Crystals of space group P3m1, calculated elastic constant C33 and mean nearest-neighbour distance

The table lists elastic constant C33 and mean nearest-neighbour distance for 9 crystals of space group P3m1. All values were calculated at the MACE-MPA-0 level with MACE 0.3.16.

```json
[
  {"crystal": "NbAlW3N5", "C33 (GPa)": 713, "mean nearest-neighbour distance (Å)": 2.1350},
  {"crystal": "NiCuRu2", "C33 (GPa)": 339, "mean nearest-neighbour distance (Å)": 2.5624},
  {"crystal": "NbVN", "C33 (GPa)": 390, "mean nearest-neighbour distance (Å)": 2.0619},
  {"crystal": "GaInSb2", "C33 (GPa)": 86, "mean nearest-neighbour distance (Å)": 2.7405},
  {"crystal": "Zn4Te2SeS", "C33 (GPa)": 100, "mean nearest-neighbour distance (Å)": 2.5132},
  {"crystal": "Ge7Pb", "C33 (GPa)": 114, "mean nearest-neighbour distance (Å)": 2.5121},
  {"crystal": "Ir7SiGe", "C33 (GPa)": 250, "mean nearest-neighbour distance (Å)": 2.4523},
  {"crystal": "AlGa3SbP3", "C33 (GPa)": 153, "mean nearest-neighbour distance (Å)": 2.4227},
  {"crystal": "NbMoSi", "C33 (GPa)": 241, "mean nearest-neighbour distance (Å)": 2.4901}
]
```

- A larger mean nearest-neighbour distance mostly goes with a lower elastic constant C33 here.
- NiCuRu2 and AlGa3SbP3 go against this tendency. NiCuRu2 has the larger mean nearest-neighbour distance (2.5624 Å against 2.4227 Å), but its elastic constant C33 is higher (339 GPa against 153 GPa).
- Among the entries, 3 contain niobium. Their elastic constant C33 averages 448 GPa, while the other crystals average 174 GPa.